## Calculated bulk modulus, formation energy, maximum zone-centre phonon frequency without LO shift and minimum optical phonon frequency of crystals that contain tantalum

Each row of the table is one of 19 crystals that contain tantalum. The bulk modulus, formation energy, maximum zone-centre phonon frequency without LO shift and minimum optical phonon frequency are given for each. The calculations used PET-OMAD-S and were run in UPET.

```
crystal,structure,bulk modulus (GPa),formation energy (eV/atom),"max. phonon at Γ, no LO shift (cm⁻¹)",min. optical phonon at Γ (cm⁻¹)
TaAl3,I4/mmm,123,-0.31,339.94,168
TaV4Mo,F-43m,194,-0.06,417.61,160
Zr2TiTaSi8,Amm2,138,-0.65,447.87,127
ZrTaVSi6,P2,156,-0.56,404.35,122
Ta5MoN6,Pmm2,322,-1.23,591.16,117
TaNb2P3,C2,185,-1.08,395.77,110
ZrTaNb2N4,P-6m2,281,-1.48,653.51,105
ZrTa3C4,C2/m,284,-0.80,688.01,104
Ta3ZnMo3Ge,R3,204,-0.14,252.26,103
TaNbVC2,R3m,230,-0.57,680.66,101
HfTa2CN2,P3m1,276,-1.20,664.00,93
TaVMoC2,R3m,258,-0.47,681.89,89
TiTa2NbAl8,Imm2,126,-0.32,354.24,86
Ta3NbCN3,Cm,244,-0.67,664.62,82
TaPt2Si,Pmc2_1,201,-0.65,344.38,72
Ta2Nb2C3,R3m,248,-0.62,692.57,67
ZrTaSiGe,Pmm2,139,-0.42,369.67,54
TaNbCu6Se8,P-42m,36,-0.49,308.96,36
Ta2Nb3WC6,C2/m,295,-0.52,683.34,-64
```

Which crystal has the highest bulk modulus? It is Ta5MoN6, at 322 GPa. The lowest belongs to TaNbCu6Se8, at 36 GPa. Now compare bulk modulus and maximum zone-centre phonon frequency without LO shift. Crystals with a higher bulk modulus mostly have a higher maximum zone-centre phonon frequency without LO shift as well. This is a tendency, not a strict rule. Here is a case that breaks the rule. Ta5MoN6 has a bulk modulus of 322 GPa, Ta2Nb2C3 one of 248 GPa. So the bulk modulus is higher for Ta5MoN6. Its maximum zone-centre phonon frequency without LO shift is 591.16 cm⁻¹, though, and that is lower than 692.57 cm⁻¹ for Ta2Nb2C3. Look also at Ta3ZnMo3Ge and Zr2TiTaSi8. Here Ta3ZnMo3Ge has the higher bulk modulus of the two, with 204 GPa against 138 GPa. Still, its maximum zone-centre phonon frequency without LO shift of 252.26 cm⁻¹ is lower than the 447.87 cm⁻¹ found for Zr2TiTaSi8. Look at the 4 crystals that contain nitrogen. On average their bulk modulus is 281 GPa. For all the others it is 188 GPa. Look for negative numbers in the phonon frequencies. They are imaginary frequencies, written with a minus sign. When one appears, the structure is not stable as it stands.